In this example, 14 crystals of three elements are compared. Their Grüneisen parameter and heat capacity at 300 K were calculated with PET-OMAD-S, using UPET 0.3.1.

```json
[
  {"crystal": "TiNbC2", "structure": "P-6m2", "Grüneisen parameter at 300 K": 1.1, "isobaric heat capacity at 300 K (J/(K·mol of atoms))": 17.95},
  {"crystal": "Hf2TiC3", "structure": "P-3m1", "Grüneisen parameter at 300 K": 1.8, "isobaric heat capacity at 300 K (J/(K·mol of atoms))": 18.72},
  {"crystal": "Sc3HfN4", "structure": "Pm-3m", "Grüneisen parameter at 300 K": 1.7, "isobaric heat capacity at 300 K (J/(K·mol of atoms))": 18.85},
  {"crystal": "ZrTi3N4", "structure": "Pm-3m", "Grüneisen parameter at 300 K": 1.8, "isobaric heat capacity at 300 K (J/(K·mol of atoms))": 19.12},
  {"crystal": "NbInO4", "structure": "P2/c", "Grüneisen parameter at 300 K": 0.7, "isobaric heat capacity at 300 K (J/(K·mol of atoms))": 19.28},
  {"crystal": "ZrTaN2", "structure": "P-3m1", "Grüneisen parameter at 300 K": 2.0, "isobaric heat capacity at 300 K (J/(K·mol of atoms))": 19.72},
  {"crystal": "Al3InP4", "structure": "Pm", "Grüneisen parameter at 300 K": 0.6, "isobaric heat capacity at 300 K (J/(K·mol of atoms))": 21.29},
  {"crystal": "LaCo2Si2", "structure": "I4/mmm", "Grüneisen parameter at 300 K": 2.1, "isobaric heat capacity at 300 K (J/(K·mol of atoms))": 22.54},
  {"crystal": "ZrIrSi3", "structure": "I4mm", "Grüneisen parameter at 300 K": 3.2, "isobaric heat capacity at 300 K (J/(K·mol of atoms))": 22.90},
  {"crystal": "Mo6SiGe", "structure": "Pm-3", "Grüneisen parameter at 300 K": 1.7, "isobaric heat capacity at 300 K (J/(K·mol of atoms))": 22.91},
  {"crystal": "MgSiSe3", "structure": "R-3", "Grüneisen parameter at 300 K": 1.4, "isobaric heat capacity at 300 K (J/(K·mol of atoms))": 23.39},
  {"crystal": "MgZnSe2", "structure": "Cm", "Grüneisen parameter at 300 K": 0.5, "isobaric heat capacity at 300 K (J/(K·mol of atoms))": 23.41},
  {"crystal": "BaSr3S4", "structure": "Pm-3m", "Grüneisen parameter at 300 K": 1.5, "isobaric heat capacity at 300 K (J/(K·mol of atoms))": 24.25},
  {"crystal": "CaNi2Ge2", "structure": "I4/mmm", "Grüneisen parameter at 300 K": 2.2, "isobaric heat capacity at 300 K (J/(K·mol of atoms))": 24.29}
]
```

In this table, Grüneisen parameter and heat capacity at 300 K are not related in any clear way. For the 3 crystals that contain zirconium, the Grüneisen parameter averages 2.3. The remaining crystals average 1.4.